Computed gap between filled and empty levels and maximum atomic spin moment for point defects in crystals that contain oxygen

We consider 6 point defects in crystals that contain oxygen. Their gap between filled and empty levels and maximum atomic spin moment were calculated at the PBEsol level with CP2K 2026.2 and are listed in the table. The geometries were taken from a preceding relaxation with r2SCAN.

| crystal | crystal structure | defect | gap between filled and empty levels (eV) | max. spin moment of an atom (μB) |
|---|---|---|---|---|
| ZrSiO4 | I4_1/amd | Ta-doped, cell of 48 atoms | 0.5 | 0.924 |
| NaReO4 | I4_1/a | 6.25% N | 0.3 | 0.737 |
| NaScSe2O6 | Pnma | Hf-doped, cell of 40 atoms | 0.2 | 0.518 |
| Li2TaSbO6 | R3 | Ti-doped, cell of 40 atoms | 0.0 | 0.210 |
| Zr3TiO8 | Immm | O vacancy (site 2 of 3), cell of 35 atoms | 0.0 | 0.000 |
| CuAgPO4 | P2_1/c | Ag-on-P antisite, cell of 28 atoms | 0.0 | 0.000 |

The gap between filled and empty levels and the maximum atomic spin moment broadly rise together: a larger gap between filled and empty levels usually goes with a larger maximum atomic spin moment.